Calculated values of the Debye temperature and shear modulus follow for 12 crystals that contain gallium. The method is PBEsol, and the program is VASP.

| crystal | elastic Debye temperature (K) | shear modulus (GPa) |
|---|---|---|
| Ga2Hg (antifluorite) | 74 | 3.17 |
| Al2GaInSb3As (Pm) | 253 | 26.74 |
| Ga4InSb5 (I-4) | 239 | 28.09 |
| Ga4Si2SeS (I-4) | 344 | 35.68 |
| AlGa2InAs4 (P-4m2) | 311 | 36.93 |
| LuGa3 (Cu3Au type) | 283 | 44.86 |
| GaCu6Sb (Pmm2) | 323 | 47.10 |
| GaRu3 (Cu3Au type) | 310 | 54.81 |
| AlGa2P2N (Imm2) | 500 | 59.94 |
| Ga3P2N (I-4m2) | 465 | 60.76 |
| ScGa2BiO6 (R3) | 448 | 65.51 |
| Hf2GaC (R-3m) | 383 | 97.84 |

In most cases, a crystal whose shear modulus is higher also has a higher Debye temperature. An exception: GaRu3, with a higher shear modulus than Ga4Si2SeS (54.81 GPa against 35.68 GPa), has a Debye temperature of 310 K, which is lower than the 344 K of Ga4Si2SeS. In the table, AlGa2P2N has the highest Debye temperature, at 500 K, and Ga2Hg has the lowest Debye temperature, at 74 K.